The following table collects calculated formation energy and net spin moment per atom for 15 crystals that contain fluorine. We obtain them with PBE+U in VASP. We take the mean atomic mass from the chemical formula. No calculation is needed for it.

<table>
<tr><th>crystal</th><th>structure</th><th>formation energy (eV/atom)</th><th>net moment per atom (μB)</th><th>mean atomic mass (u)</th></tr>
<tr><td>Ba2MnF6</td><td>Cmce</td><td>-3.76</td><td>0.000</td><td>49.29</td></tr>
<tr><td>Ba2AlCoF9</td><td>P2_1</td><td>-3.71</td><td>0.231</td><td>40.89</td></tr>
<tr><td>CaLiVF6</td><td>P-31c</td><td>-3.59</td><td>0.222</td><td>23.55</td></tr>
<tr><td>Rb2NaGdF6</td><td>I4/m</td><td>-3.56</td><td>0.700</td><td>46.52</td></tr>
<tr><td>YFeF6</td><td>P4_2/m</td><td>-3.51</td><td>0.625</td><td>32.34</td></tr>
<tr><td>Ti2MnAgF10</td><td>Fddd</td><td>-3.23</td><td>0.286</td><td>32.04</td></tr>
<tr><td>Rb3KCr2F12</td><td>P-4m2</td><td>-2.98</td><td>0.222</td><td>34.86</td></tr>
<tr><td>CsK3Cr2F12</td><td>P-4m2</td><td>-2.97</td><td>0.222</td><td>32.34</td></tr>
<tr><td>Rb4MnFe3F12</td><td>Cmmm</td><td>-2.85</td><td>0.850</td><td>39.62</td></tr>
<tr><td>MnAl2O4F</td><td>P3_2</td><td>-2.81</td><td>0.500</td><td>23.99</td></tr>
<tr><td>MnPbF5</td><td>C2/c</td><td>-2.77</td><td>0.000</td><td>51.02</td></tr>
<tr><td>RbMnCoF6</td><td>C2/m</td><td>-2.75</td><td>0.333</td><td>34.81</td></tr>
<tr><td>Cs2FeNiF6</td><td>R3m</td><td>-2.70</td><td>0.200</td><td>49.43</td></tr>
<tr><td>NiPb2F6</td><td>Cmce</td><td>-2.51</td><td>0.222</td><td>65.23</td></tr>
<tr><td>Li2CoOF2</td><td>P4/nmm</td><td>-2.49</td><td>0.000</td><td>21.13</td></tr>
</table>

In this table, the net spin moment per atom and the formation energy show no clear relation. The 3 crystals that contain iron have a mean net spin moment per atom of 0.558 μB, the others a mean of 0.245 μB.